We calculate the formation energy, density of states near the Fermi level, density and mean nearest-neighbour distance of 9 crystals of space group P-3m1 with TPSS, using VASP, and collect the values in the table below.

| crystal | formation energy (eV/atom) | DOS within 0.2 eV of the Fermi level (states/eV per atom) | density (g/cm³) | mean nearest-neighbour distance (Å) |
|---|---|---|---|---|
| TaNb2CN2 | -0.9073 | 0.43 | 10.27 | 2.20 |
| Zr2NbN3 | -1.5576 | 0.38 | 7.49 | 2.26 |
| LaAl2Ge2 | -0.4747 | 0.37 | 4.99 | 2.68 |
| In4Au3Sn2 | -0.1621 | 0.36 | 9.67 | 2.87 |
| Zr2TiN3 | -1.8030 | 0.35 | 6.69 | 2.23 |
| Zr2HfN3 | -1.8628 | 0.31 | 9.34 | 2.27 |
| HfMoN2 | -0.9192 | 0.27 | 11.47 | 2.23 |
| Ge3C | 0.5175 | 0.13 | 5.25 | 2.12 |
| Hf2TeN2 | -1.4934 | 0.12 | 10.39 | 2.34 |

Across these crystals, knowing the density of states near the Fermi level tells little about the density.